# Crystals that contain gallium: elastic constant C13, longitudinal speed of sound, bulk modulus and band gap

Listed: 12 crystals that contain gallium, with their elastic constant C13, longitudinal speed of sound, bulk modulus and band gap from PBE calculations in the unnamed code.

```
crystal,structure,C13 (GPa),longitudinal speed of sound (km/s),bulk modulus (GPa),band gap (eV)
Ga2HgTe4,I-4,20.03,2.751,25.0,0.673
GaAlSb2,P-4m2,33.31,4.281,47.2,0.357
GaIn4As5,I-4m2,38.19,4.039,50.2,0.000
Ga3SbAs2,I-4m2,37.31,4.417,54.1,0.000
Ga2InAs2P,P3m1,29.28,4.647,58.9,0.000
GaInSe3,R-3,36.19,3.743,59.1,0.000
Ga7Sb3P4,R3,27.10,4.883,60.4,0.605
Sr3GaN3,P6_3/m,40.31,4.926,60.5,0.580
YTaGa6,I4mm,53.45,4.407,83.5,0.000
GaPb2SbO6,P4/mmm,92.65,5.186,144.3,0.502
Ga3InN4,P3m1,80.87,6.564,154.0,0.593
AlGaCu2O4,P-3m1,89.45,6.720,158.8,1.210
```

AlGaCu2O4 has the highest longitudinal speed of sound in the table, 6.720 km/s, and Ga2HgTe4 the lowest, 2.751 km/s. The longitudinal speed of sound tends to be higher where the bulk modulus is higher.

This does not hold for GaInSe3 and GaAlSb2. The bulk modulus of GaInSe3, 59.1 GPa, exceeds the 47.2 GPa of GaAlSb2, but the longitudinal speed of sound of GaInSe3 is lower: 3.743 km/s against 4.281 km/s. The tendency fails for YTaGa6 and Ga2InAs2P too: with 83.5 GPa against 58.9 GPa, YTaGa6 has the higher bulk modulus, but with 4.407 km/s against 4.647 km/s, its longitudinal speed of sound is lower than that of Ga2InAs2P. Some of these crystals exist only on paper, and calculations of this kind do not show which of them can be made.